**Mean nearest-neighbour distance and isotopically pure lattice thermal conductivity at 300 K of crystals that contain titanium**

Below are the mean nearest-neighbour distance and isotopically pure lattice thermal conductivity at 300 K of 14 crystals that contain titanium. The calculations used PBEsol as implemented in the unnamed code. The column for mean atomic mass comes from the formula, not from the calculations.

```
crystal	mean atomic mass (u)	mean nearest-neighbour distance (Å)	lattice thermal conductivity at 300 K, single isotopes (W/(m K))
TiSi3O8 (Cmmm)	21.68	1.7917	23.8
TiGeO4 (Pmc2_1)	30.75	1.8149	7.1
HfTi3O8 (C222)	37.51	1.9359	4.1
TiGeO4 (I4_1/a)	30.75	1.8165	5.2
ZrTiO4 (Pmc2_1)	33.85	1.8929	3.1
TiSnO4 (I4_1md)	38.43	1.9645	6.3
Hf3TiO8 (P-43m)	59.28	1.9904	3.8
MgTiN2 (R-3m)	25.05	2.1017	9.5
TiO2 (Pbcn)	26.62	1.8671	7.2
TiO2 (P2_1/c)	26.62	1.9093	10.7
TiGe3O8 (Pmmm)	32.81	1.8954	23.8
ZrTiSi2O8 (Immm)	26.94	1.8386	8.0
Ti3N2O3 (Cmcm)	27.45	1.9508	9.5
Zr2HfTiO8 (Cmm2)	44.73	2.0171	5.5
```

Compared pair by pair, the crystal whose mean atomic mass is higher usually has the lower isotopically pure lattice thermal conductivity at 300 K. TiGe3O8 and TiO2 (Pbcn) go against this tendency. TiGe3O8 has the higher mean atomic mass (32.81 u against 26.62 u), yet its isotopically pure lattice thermal conductivity at 300 K is higher: 23.8 W/(m K) against 7.2 W/(m K). Likewise, the isotopically pure lattice thermal conductivity at 300 K of Zr2HfTiO8 is higher than that of ZrTiO4 (5.5 W/(m K) against 3.1 W/(m K)), even though Zr2HfTiO8 has the higher mean atomic mass, 44.73 u against 33.85 u. The mean isotopically pure lattice thermal conductivity at 300 K is 4.5 W/(m K) among the 3 crystals that contain hafnium and 10.4 W/(m K) among the rest.